Below are the formation energy and band gap of 17 crystals of space group R-3m that contain fluorine. These were computed, not measured. We used PBE as run in GPAW 26.7.0.

| crystal | formation energy (eV/atom) | band gap (eV) |
|---|---|---|
| GaCuF4 | -1.8026 | 0.000 |
| Cs2ZrZn3F12 | -2.8452 | 3.781 |
| Pb2PF | -0.8166 | 0.000 |
| CsAuF2 | -1.3452 | 0.412 |
| BaSrF4 | -3.8725 | 6.508 |
| Ca2SbF | -1.7354 | 0.904 |
| AgSbF4 | -1.7851 | 2.596 |
| YAgF4 | -3.0382 | 2.376 |
| NaInF4 | -2.5706 | 3.995 |
| Cs2BrF | -2.2155 | 4.315 |
| BaCaCl2F2 | -2.9352 | 3.257 |
| ScAgF4 | -2.8718 | 2.469 |
| InCuF4 | -1.8430 | 0.000 |
| LaTaP2F2 | -1.4101 | 0.000 |
| CsKF2 | -2.6457 | 5.623 |
| CsCuF2 | -1.5540 | 0.425 |
| Ca2AsF | -1.9550 | 0.829 |

The mean band gap was 0.142 eV for the 3 crystals that contain copper. It was 2.647 eV for all other crystals. A higher formation energy generally went with a smaller band gap. This was a tendency, not a strict rule. An exception appeared with Cs2BrF. Its formation energy of -2.2155 eV/atom exceeded the -3.0382 eV/atom of YAgF4. Its band gap of 4.315 eV was nonetheless larger than that of YAgF4, which was 2.376 eV.

The band gaps here came from PBE. Such gaps are usually smaller than measured ones. These were calculated crystals. The calculations did not show that all can be made, and some exist only on paper.